**Elastic constant C44, shear modulus, volume per atom and elastic constant C12 of crystals of space group P3m1**

Using SevenNet with SevenNet-l3i5, we calculated the elastic constant C44, shear modulus, volume per atom and elastic constant C12 for 12 crystals of space group P3m1. The table shows what came out.

```
crystal     C44 (GPa)  shear modulus (GPa)  volume per atom (Å³)  C12 (GPa)
VWCN              131               162.51                  9.73        252
HfWCN             116               104.97                 11.12        234
TiNbC              51                69.40                 13.81         62
Al3NiRh            48                51.91                 14.79        118
Y2AlGaN4           24                36.30                 14.82         86
In3SbAsP           18                19.88                 30.87         29
TaSi7Ge4C4          6                16.85                 15.12         83
Al2InSb3           13                15.30                 32.25         33
NaLiAl2S4          10                14.19                 22.34         34
Cd4TeSe3           11                12.32                 31.54         35
InCoAu2            16                11.71                 17.20        111
Mn2HgTe2Se         10                11.30                 31.05         36
```

The largest volume per atom belongs to Al2InSb3 (32.25 Å³). The smallest volume per atom belongs to VWCN (9.73 Å³). As a rule of thumb for this table, the volume per atom is smaller in crystals whose elastic constant C12 is higher. The tendency does not hold everywhere. Compare InCoAu2 and TiNbC: the elastic constant C12 is 111 GPa for InCoAu2 and 62 GPa for TiNbC, while the volume per atom is 17.20 Å³ for InCoAu2 and 13.81 Å³ for TiNbC, so the volume per atom of InCoAu2 is larger. The tendency does not hold for Cd4TeSe3 and In3SbAsP either. The elastic constant C12 is higher for Cd4TeSe3 (35 GPa) than for In3SbAsP (29 GPa), but the volume per atom of Cd4TeSe3 is larger, 31.54 Å³ as opposed to 30.87 Å³. The mean volume per atom is 12.45 Å³ for the 4 crystals that contain carbon and 24.36 Å³ for those that do not.